## Lithium interstitials: density of states near the Fermi level and defect formation energy

Below are the density of states near the Fermi level and defect formation energy of 9 lithium interstitials. They come from PBE+D3(BJ) calculations in VASP 6.6.1.

| crystal | crystal structure | defect | DOS within 0.4 eV of the Fermi level (states/eV per atom) | defect formation energy (eV) |
|---|---|---|---|---|
| TiSn2Se6 | R-3 | Li interstitial, cell of 37 atoms | 0.408 | -2.28 |
| Ti2TaSnSe8 | P2/m | Li interstitial, cell of 25 atoms | 0.382 | -1.86 |
| TiSe2 | CdI2 type | Li interstitial, cell of 28 atoms | 0.350 | -1.77 |
| NbWSe2S2 | P-6m2 | Li interstitial, cell of 25 atoms | 0.331 | -1.84 |
| HfTe2 | CdI2 type | Li interstitial, +1.2% biaxial strain in the (0001) plane, cell of 28 atoms | 0.288 | -1.37 |
| ZrHfTe2Se2 | P3m1 | Li interstitial, cell of 25 atoms | 0.275 | -1.62 |
| Hf3TeSe3S2 | P3m1 | Li interstitial, cell of 37 atoms | 0.210 | -1.65 |
| GaTe | P6_3/mmc | Li interstitial, cell of 33 atoms | 0.105 | -0.49 |
| SnO | P4/nmm | Li interstitial, −0.75% biaxial strain in the (001) plane, cell of 33 atoms | 0.067 | 0.02 |

The defect formation energy ranges from -2.28 eV for the Li interstitial in TiSn2Se6 to 0.02 eV for the Li interstitial in SnO. Crystals with a higher density of states near the Fermi level tend to have a lower defect formation energy. An exception is the Li interstitial in HfTe2. Its density of states near the Fermi level of 0.288 states/eV per atom is higher than the 0.210 states/eV per atom of the Li interstitial in Hf3TeSe3S2. Its defect formation energy of -1.37 eV is higher than the -1.65 eV of the Li interstitial in Hf3TeSe3S2. For the 6 crystals that contain selenium, the defect formation energy averages -1.84 eV. The remaining crystals average -0.61 eV. The energies are for neutral defects. Atoms are taken from or given to the pure elements.